**Ionisation energy, band gap and electron affinity of films with (11-20) faces**

Calculations with HSE06 in the unnamed code give the ionisation energy, band gap and electron affinity of the 12 films with (11-20) faces shown in the table. The crystal structures were relaxed beforehand with r2SCAN.

<table>
<tr><th>crystal</th><th>crystal structure</th><th>film</th><th>ionisation energy (eV)</th><th>band gap (eV)</th><th>electron affinity (eV)</th></tr>
<tr><td>LiNbO2(11-20)</td><td>P6_3/mmc</td><td>7.2 Å</td><td>3.27</td><td>1.01</td><td>2.26</td></tr>
<tr><td>Zr2TaSiC4(11-20)</td><td>P3m1</td><td>6.8 Å</td><td>3.51</td><td>0.44</td><td>3.06</td></tr>
<tr><td>ScInN2(11-20)</td><td>R-3m</td><td>11.5 Å</td><td>4.53</td><td>1.29</td><td>3.24</td></tr>
<tr><td>MgZn2N2(11-20)</td><td>P-3m1</td><td>6.6 Å</td><td>4.97</td><td>1.72</td><td>3.25</td></tr>
<tr><td>GaAlN2(11-20)</td><td>R3m</td><td>4.7 Å</td><td>5.97</td><td>2.55</td><td>3.42</td></tr>
<tr><td>Hg3TeS2(11-20)</td><td>P3m1</td><td>4.4 Å</td><td>5.83</td><td>2.02</td><td>3.81</td></tr>
<tr><td>AlInP2(11-20)</td><td>R3m</td><td>8.0 Å</td><td>5.95</td><td>2.11</td><td>3.84</td></tr>
<tr><td>GaInAs2(11-20)</td><td>R3m</td><td>12.5 Å</td><td>5.26</td><td>1.40</td><td>3.86</td></tr>
<tr><td>HgGeS(11-20)</td><td>P3m1</td><td>7.1 Å</td><td>5.57</td><td>1.53</td><td>4.03</td></tr>
<tr><td>Zn3Hg2SeS4(11-20)</td><td>R3m</td><td>7.9 Å</td><td>6.42</td><td>2.33</td><td>4.09</td></tr>
<tr><td>CuSiAsS(11-20)</td><td>R3m</td><td>9.4 Å</td><td>5.70</td><td>0.99</td><td>4.71</td></tr>
<tr><td>MnNiF6(11-20)</td><td>R-3</td><td>9.9 Å</td><td>9.10</td><td>0.46</td><td>8.64</td></tr>
</table>

In most cases the ionisation energy is higher where the electron affinity is larger. Although the electron affinity of HgGeS(11-20) is larger than that of GaAlN2(11-20) (4.03 eV against 3.42 eV), its ionisation energy is lower (5.57 eV against 5.97 eV).

The tendency likewise fails for GaInAs2(11-20) and Hg3TeS2(11-20), since GaInAs2(11-20) combines the larger electron affinity, 3.86 eV against 3.81 eV, with a lower ionisation energy, 5.26 eV against 5.83 eV. Of the crystals listed, MnNiF6(11-20) has the highest ionisation energy (9.10 eV) and LiNbO2(11-20) the lowest ionisation energy (3.27 eV).